Table of net spin moments per atom for crystals that contain fluorine

We ran RPBE calculations in SIESTA 5.4.2 for 9 crystals that contain fluorine, and the table gives their net spin moments per atom. Structural relaxation was done beforehand, with PBE. Mean atomic masses are listed for reference. They follow from the formula alone.

```
crystal             mean atomic mass (u)  net moment per atom (μB)
LiCoF4 (P2_1/c)                       24                      0.67
V3O2F4 (Pmn2_1)                       29                      0.78
Mn3O2F4 (Pmn2_1)                      30                      1.44
Fe3O2F4 (Pmn2_1)                      31                      1.56
Ni3O2F4 (Pmn2_1)                      32                      0.47
Co3O2F4 (Pmn2_1)                      32                      0.78
Cs2TiAgF6 (Fm-3m)                     54                      0.10
CsTiTlAgF6 (F-43m)                    61                      0.10
BaMnSbF (P4/nmm)                      83                      0.00
```

The net spin moment per atom ranges from 0.00 μB for BaMnSbF up to 1.56 μB for Fe3O2F4. Crystals with a higher mean atomic mass mostly have a smaller net spin moment per atom. Fe3O2F4 and LiCoF4 go against this. The mean atomic mass is 31 u for Fe3O2F4 and 24 u for LiCoF4, while the net spin moment per atom is 1.56 μB for Fe3O2F4 and 0.67 μB for LiCoF4, so Fe3O2F4 has the larger net spin moment per atom despite its higher mean atomic mass. A mean net spin moment per atom of 1.01 μB holds for the 5 crystals that contain oxygen, compared with 0.22 μB for the others.